**Calculated Young's modulus, Debye temperature and elastic constant C12 for crystals of space group P4/mmm that contain selenium**

The table below lists the Young's modulus, Debye temperature and elastic constant C12 of 15 crystals of space group P4/mmm that contain selenium, calculated with PET-OMAD-S in UPET 0.3.1.

```
crystal      Young's modulus (GPa)  elastic Debye temperature (K)  C12 (GPa)
MgZnSe2                         99                            335         47
MgGeTeSe                        86                            292         53
CdPtTeSe                        77                            203        112
GeSnSe2                         71                            244         72
Zn2Sn2TeSe3                     68                            232         34
ZnSnSe2                         68                            238         58
SbSe3                           63                            224         38
GeSnTeSe                        63                            220         64
Pb2SeS                          61                            190         59
HgSnSe2                         54                            181         59
SnPb3Te3Se                      51                            167         49
BiSe3                           50                            180         36
InTlSeS                         42                            166         45
CsAu4Se3                        28                            117         40
CsAg4Se3                        27                            139         28
```

- The lowest Young's modulus is obtained for CsAg4Se3 (27 GPa) and the highest Young's modulus for MgZnSe2 (99 GPa).
- A higher Young's modulus mostly goes together with a higher Debye temperature in this table.
- An exception is found for CdPtTeSe and Zn2Sn2TeSe3: CdPtTeSe has the higher Young's modulus of the two (77 GPa against 68 GPa), yet its Debye temperature is lower (203 K against 232 K).
- The mean Young's modulus is 78 GPa for the 3 crystals that contain zinc and 56 GPa for all others in the table.